Computed formation energy, volume per atom and density of selected crystals that contain indium

For 9 crystals that contain indium, the formation energy, volume per atom and density were calculated with PBE using the unnamed code, and the results are collected in the table below.

```json
[
  {"crystal": "ScInO3 (P-3m1)", "formation energy (eV/atom)": -2.394, "volume per atom (Å³)": 12.142, "density (g/cm³)": 5.68},
  {"crystal": "Ca4Mn2In2O11 (P4/mmm)", "formation energy (eV/atom)": -1.986, "volume per atom (Å³)": 12.628, "density (g/cm³)": 4.68},
  {"crystal": "Zr3HfIn6Au6 (I-42m)", "formation energy (eV/atom)": -0.327, "volume per atom (Å³)": 20.472, "density (g/cm³)": 11.78},
  {"crystal": "In2F (CdI2 type)", "formation energy (eV/atom)": -0.973, "volume per atom (Å³)": 21.800, "density (g/cm³)": 6.31},
  {"crystal": "Al2InAsP2 (P3m1)", "formation energy (eV/atom)": -0.447, "volume per atom (Å³)": 23.508, "density (g/cm³)": 3.60},
  {"crystal": "AlGaIn2Se6 (Cm)", "formation energy (eV/atom)": -0.550, "volume per atom (Å³)": 25.353, "density (g/cm³)": 5.24},
  {"crystal": "GaIn2As3 (Cm)", "formation energy (eV/atom)": -0.251, "volume per atom (Å³)": 27.581, "density (g/cm³)": 5.26},
  {"crystal": "AlInSbAs (Pm)", "formation energy (eV/atom)": -0.218, "volume per atom (Å³)": 29.612, "density (g/cm³)": 4.75},
  {"crystal": "In6BiSb (P-6m2)", "formation energy (eV/atom)": 0.100, "volume per atom (Å³)": 31.558, "density (g/cm³)": 6.71}
]
```

In6BiSb has the largest volume per atom in the table, at 31.558 Å³, whereas the smallest volume per atom belongs to ScInO3, at 12.142 Å³. There is a general tendency for the formation energy to rise with the volume per atom: a larger volume per atom mostly goes with a higher formation energy. The trend does not hold everywhere. Compare AlGaIn2Se6 and Zr3HfIn6Au6, with a volume per atom of 25.353 Å³ and 20.472 Å³ respectively. Although AlGaIn2Se6 has the larger volume per atom, its formation energy of -0.550 eV/atom is lower than the -0.327 eV/atom found for Zr3HfIn6Au6.